**The band gap, ionisation energy and electron affinity of films with (110) faces, as calculated**

The table below gives the band gap, ionisation energy and electron affinity of 8 films with (110) faces, as calculated with r2SCAN in VASP. The crystal structures had been relaxed with PBEsol before these calculations were made.

| crystal | crystal structure | film | band gap (eV) | ionisation energy (eV) | electron affinity (eV) |
|---|---|---|---|---|---|
| SiO2(110) | – | 11 Å, O at the surface | 4.312 | 8.51 | 4.20 |
| NaLiCl2(110) | P4/mmm | 5.4 Å | 6.277 | 7.28 | 1.00 |
| GeS2(110) | I-42d | 9.8 Å | 2.315 | 6.91 | 4.59 |
| AlN(110) | zinc blende | 18.6 Å | 3.320 | 5.89 | 2.57 |
| CdGeP2(110) | I-42d | 6.1 Å | 0.756 | 5.62 | 4.86 |
| BAs(110) | – | 14 Å, As at the surface | 0.547 | 5.27 | 4.72 |
| Al2SbAs(110) | – | 8 Å, Sb at the surface | 0.745 | 4.96 | 4.22 |
| GaBi(110) | zinc blende | 9.0 Å | 0.217 | 4.15 | 3.93 |

A tendency can be seen for the band gap to be larger where the ionisation energy is higher. An exception is seen with SiO2(110) and NaLiCl2(110): SiO2(110) has the higher ionisation energy (8.51 eV against 7.28 eV), yet its band gap (4.312 eV) is smaller than that of NaLiCl2(110) (6.277 eV). The band gap is largest for NaLiCl2(110) (6.277 eV) and smallest for GaBi(110) (0.217 eV).